**Crystals of space group P3m1: mean nearest-neighbour distance and density**

Calculated mean nearest-neighbour distance and density for 9 crystals of space group P3m1 follow. Method: r2SCAN+rVV10, program: VASP. Mean atomic mass is not a calculated result. It follows from the formula.

```
crystal	mean nearest-neighbour distance (Å)	mean atomic mass (u)	density (g/cm³)
YGa2BN4	1.831	36.90	5.695
BePbS2	2.307	70.08	5.205
SiSnC	2.111	52.94	5.082
GeBiSb3Te7	3.021	128.34	6.614
PdTeSe	2.615	104.33	7.861
GdAlO3	1.974	46.45	6.284
CuPdSnBi	2.676	124.41	10.089
TaVMo	2.669	109.28	11.618
TiSn3SeS7	2.549	58.95	4.316
```

Crystals with a higher mean atomic mass mostly have a larger mean nearest-neighbour distance as well. The tendency does not hold for BePbS2 and TiSn3SeS7. Despite a higher mean atomic mass (70.08 u against 58.95 u), BePbS2 has a smaller mean nearest-neighbour distance, 2.307 Å against 2.549 Å. The largest mean nearest-neighbour distance in the table belongs to GeBiSb3Te7 (3.021 Å), the smallest to YGa2BN4 (1.831 Å).